# Calculated layer spacing, interlayer binding energy and mean nearest-neighbour distance of sheets that contain indium

Calculations with PET-OMAD-S+D3(BJ) in UPET gave the layer spacing, interlayer binding energy and mean nearest-neighbour distance of 9 sheets that contain indium, which the table reports.

<table>
<tr><th>crystal</th><th>form</th><th>layer spacing (Å)</th><th>binding energy of the two layers (J/m²)</th><th>mean nearest-neighbour distance (Å)</th></tr>
<tr><td>InBiTe2Se</td><td>parallel, Te over In</td><td>9.61</td><td>0.66</td><td>2.915</td></tr>
<tr><td>GaInTeSe</td><td>turned 180°, Se over a hollow</td><td>7.97</td><td>0.52</td><td>2.610</td></tr>
<tr><td>GaInTe2</td><td>parallel, Te over a hollow</td><td>8.24</td><td>0.50</td><td>2.658</td></tr>
<tr><td>GaInSe2</td><td>parallel, Se over Ga</td><td>7.91</td><td>0.48</td><td>2.537</td></tr>
<tr><td>In2SeS</td><td>parallel, S over a hollow</td><td>7.93</td><td>0.46</td><td>2.568</td></tr>
<tr><td>GaInS2</td><td>turned 180°, S over Ga</td><td>7.72</td><td>0.43</td><td>2.417</td></tr>
<tr><td>InSe</td><td>turned 180°, Se over Se</td><td>8.81</td><td>0.32</td><td>2.625</td></tr>
<tr><td>In2S3</td><td>turned 180°, S over S</td><td>9.37</td><td>0.32</td><td>2.556</td></tr>
<tr><td>InTe</td><td>turned 180°, Te over Te</td><td>9.32</td><td>0.30</td><td>2.781</td></tr>
</table>

No consistent trend connects the interlayer binding energy with the mean nearest-neighbour distance here.